**A computational survey of lattice parameter a and lattice parameter b in crystals of space group Immm that contain iridium**

For 7 crystals of space group Immm that contain iridium, the lattice parameter a and lattice parameter b given below were computed with SIESTA 5.4.2 at the LDA level. The mean atomic mass is fixed by the chemical formula and therefore does not depend on the calculations.

<table>
<tr><th>crystal</th><th>a (Å)</th><th>b (Å)</th><th>mean atomic mass (u)</th></tr>
<tr><td>Rh2Ir</td><td>2.67</td><td>3.77</td><td>132.68</td></tr>
<tr><td>Sc3IrC4</td><td>3.37</td><td>4.40</td><td>46.89</td></tr>
<tr><td>Co2IrSi6</td><td>3.78</td><td>5.53</td><td>53.18</td></tr>
<tr><td>CoIr2Si6</td><td>3.85</td><td>5.72</td><td>67.99</td></tr>
<tr><td>NiIr2Si6</td><td>3.92</td><td>5.58</td><td>67.96</td></tr>
<tr><td>NiIr2</td><td>2.67</td><td>3.65</td><td>147.71</td></tr>
<tr><td>IrP4</td><td>3.27</td><td>4.76</td><td>63.22</td></tr>
</table>

Crystals that contain silicon, 3 in number, show a mean lattice parameter a of 3.85 Å, whereas the others show a mean of 3.00 Å. Crystals with a larger lattice parameter a tend to have a larger lattice parameter b. A counterexample is given by Sc3IrC4 and IrP4. With a lattice parameter a of 3.37 Å, Sc3IrC4 exceeds IrP4 (3.27 Å) in this respect, but its lattice parameter b, 4.40 Å, is smaller than the 4.76 Å found for IrP4.